For 17 crystals of space group P-3m1 we computed the density, mean nearest-neighbour distance, minimum direct gap and formation energy with PBE in GPAW 26.7.0, and the results are collected in the table.

```
crystal     density (g/cm³)  mean nearest-neighbour distance (Å)  minimum direct gap (eV)  formation energy (eV/atom)
CsLi3S2                1.77                               2.5224                      2.8                       −1.04
TiSiO4                 1.86                               1.7033                      3.3                       −2.78
MgAl2C2                2.92                               2.1143                      3.0                       −0.11
Ca2NF                  2.93                               2.4595                      1.6                       −1.91
Sr2ZrSnS6              3.81                               2.6725                      0.8                       −1.31
Na3Bi2PS6              4.34                               2.7901                      0.6                       −0.60
Cs4TaBiF12             4.45                               2.3042                      2.8                       −2.91
Zr2SN2                 5.52                               2.2747                      1.6                       −1.72
SrMg2Bi2               5.63                               3.0635                      0.5                       −0.60
NaLiAg2Te2             5.64                               2.9395                      0.5                       −0.53
Ba3SrNb2O9             5.70                               2.1783                      3.0                       −2.90
Zr2TiO6                5.72                               2.1268                      2.0                       −3.15
Sc2InN3                5.72                               2.2672                      2.1                       −1.14
MgPb2S3                6.20                               2.8543                      0.8                       −0.79
HfTi2O6                6.84                               2.0688                      1.7                       −2.93
HgPb2S3                7.85                               2.9150                      0.5                       −0.37
HgSnPb4Se6             7.86                               3.0365                      0.3                       −0.45
```

The mean nearest-neighbour distance and the minimum direct gap broadly run against each other here. Where the mean nearest-neighbour distance is larger, the minimum direct gap is mostly smaller. Compare CsLi3S2 with HfTi2O6. Although CsLi3S2 has a larger mean nearest-neighbour distance (2.5224 Å versus 2.0688 Å), its minimum direct gap is larger (2.8 eV versus 1.7 eV).